Listed are 9 elemental crystals and their density and volume per atom. The calculations used BLYP and were carried out in GPAW 26.7.0. With BLYP, volumes are usually a little too large, which makes densities a little too low.

```json
[
  {"crystal": "Y (hcp)", "density (g/cm³)": 4.4, "volume per atom (Å³)": 33.8},
  {"crystal": "Hf (hcp)", "density (g/cm³)": 12.8, "volume per atom (Å³)": 23.1},
  {"crystal": "Ba (bcc)", "density (g/cm³)": 3.4, "volume per atom (Å³)": 67.0},
  {"crystal": "Au (fcc)", "density (g/cm³)": 16.7, "volume per atom (Å³)": 19.6},
  {"crystal": "Ge (diamond)", "density (g/cm³)": 4.7, "volume per atom (Å³)": 25.5},
  {"crystal": "Bi (bcc)", "density (g/cm³)": 10.2, "volume per atom (Å³)": 34.1},
  {"crystal": "Ca (bcc)", "density (g/cm³)": 1.6, "volume per atom (Å³)": 42.3},
  {"crystal": "Pd (fcc)", "density (g/cm³)": 10.8, "volume per atom (Å³)": 16.4},
  {"crystal": "Ag (fcc)", "density (g/cm³)": 9.3, "volume per atom (Å³)": 19.3}
]
```

The volume per atom is largest for Ba, at 67.0 Å³, and smallest for Pd, at 16.4 Å³. Crystals with a larger volume per atom tend to have a lower density. Compare Hf with Ag. With 23.1 Å³ against 19.3 Å³, Hf has the larger volume per atom. Its density, however, is higher, at 12.8 g/cm³ against 9.3 g/cm³. Per atom, Hf occupies more space than Ag. It is still the denser of the two, since its atoms weigh 178.49 u on average, while those of Ag weigh 107.87 u. Likewise, Au has a larger volume per atom than Pd (19.6 Å³ against 16.4 Å³), while its density is higher (16.7 g/cm³ against 10.8 g/cm³). Although the atoms of Au take up more room than those of Pd, Au is denser. This is because its mean atomic mass, 196.97 u, is higher than that of Pd, 106.42 u. The volume per atom alone does not settle the density. Au and Ag are close in volume per atom (19.6 Å³, 19.3 Å³) yet differ clearly in density (16.7 g/cm³, 9.3 g/cm³). Crystals that have the bcc structure, 3 in all, average 47.8 Å³ in volume per atom, against 22.9 Å³ for the rest.